## Crystals with the rock-salt structure that contain oxygen: calculated volume per atom and density

The volume per atom and density given below for 8 crystals with the rock-salt structure that contain oxygen were obtained from BLYP calculations performed with VASP 6.6.1.

| crystal | volume per atom (Å³) | density (g/cm³) |
|---|---|---|
| MnO | 11.39 | 5.17 |
| NiO | 9.81 | 6.32 |
| SrO | 18.16 | 4.74 |
| FeO | 10.40 | 5.74 |
| CoO | 9.94 | 6.26 |
| CaO | 14.51 | 3.21 |
| CdO | 14.24 | 7.49 |
| MgO | 9.71 | 3.45 |

Across the table, the volume per atom is largest for SrO (18.16 Å³) and smallest for MgO (9.71 Å³). We find no consistent trend linking the volume per atom to the density among the entries listed. Densities are computed as the ratio of mean atomic mass (u) to volume per atom (Å³), multiplied by 1.6605 to give values in g/cm³. Calculations with BLYP generally overestimate volumes slightly, which leads to densities somewhat below the measured ones.